Table of density, maximum atomic spin moment and mean nearest-neighbour distance: crystals that contain cobalt

Values: density, maximum atomic spin moment and mean nearest-neighbour distance of 8 crystals that contain cobalt, obtained from PBE calculations run in the unnamed plane-wave code.

| crystal | structure | density (g/cm³) | max. spin moment of an atom (μB) | mean nearest-neighbour distance (Å) |
|---|---|---|---|---|
| FeCo4Pt3 | I4/mmm | 13.942 | 2.988 | 2.635 |
| CoMo | P4/mmm | 9.617 | 1.850 | 2.540 |
| NbCo4Mo | F-43m | 9.451 | 0.669 | 2.494 |
| Fe2Co3Ni2 | I4mm | 8.638 | 2.525 | 2.472 |
| Co2B | I4/mcm | 8.183 | 1.076 | 2.127 |
| Co4C | Pm-3m | 7.931 | 2.066 | 2.019 |
| Co2SnO4 | Imma | 6.007 | 2.506 | 2.033 |
| ZnCdCo2O4 | Cm | 5.684 | 2.370 | 2.002 |

At the extremes of density stand FeCo4Pt3 with 13.942 g/cm³ and ZnCdCo2O4 with 5.684 g/cm³. Where the mean nearest-neighbour distance is larger, the density tends to be higher too. The trend fails for Co2SnO4 against Co4C. With the larger mean nearest-neighbour distance (2.033 Å against 2.019 Å), Co2SnO4 has the lower density (6.007 g/cm³ against 7.931 g/cm³).